## Calculated maximum atomic spin moments of crystals of space group R3 that contain oxygen

The table below gives maximum atomic spin moments for 10 crystals of space group R3 that contain oxygen, calculated with PBE using Quantum ESPRESSO. All crystal structures were first relaxed with PBEsol, and the calculations were then done on those structures. Unlike the other columns, the mean atomic mass does not come from the calculations but from the formula of each crystal.

\begin{tabular}{lrr}
\hline
crystal & max. spin moment of an atom (μB) & mean atomic mass (u) \\
\hline
MnFeRuBiO6 & 3.4 & 51.7 \\
Mn2FeAuO6 & 3.4 & 45.9 \\
MnFe2BiO6 & 3.5 & 47.2 \\
AlFe2SbO6 & 3.4 & 35.6 \\
Sc2TiBiO6 & 0.2 & 44.3 \\
TiMnNi2O6 & 2.1 & 31.6 \\
Hf2FeNiO6 & 3.5 & 56.8 \\
Mn2FeCuO6 & 3.4 & 32.5 \\
Ti2CoNiO6 & 2.4 & 30.9 \\
AlFeBi2O6 & 3.7 & 59.7 \\
\hline
\end{tabular}

Across the table, a larger maximum atomic spin moment tends to go with a higher mean atomic mass. Compare Mn2FeCuO6 with Sc2TiBiO6. Although Mn2FeCuO6 has the larger maximum atomic spin moment (3.4 μB, against 0.2 μB), its mean atomic mass of 32.5 u is lower than the 44.3 u of Sc2TiBiO6. The largest maximum atomic spin moment here is that of AlFeBi2O6, 3.7 μB, and the smallest is that of Sc2TiBiO6, 0.2 μB. Of the crystals in the table, 3 contain titanium. Their maximum atomic spin moment averages 1.6 μB, while the other crystals average 3.5 μB.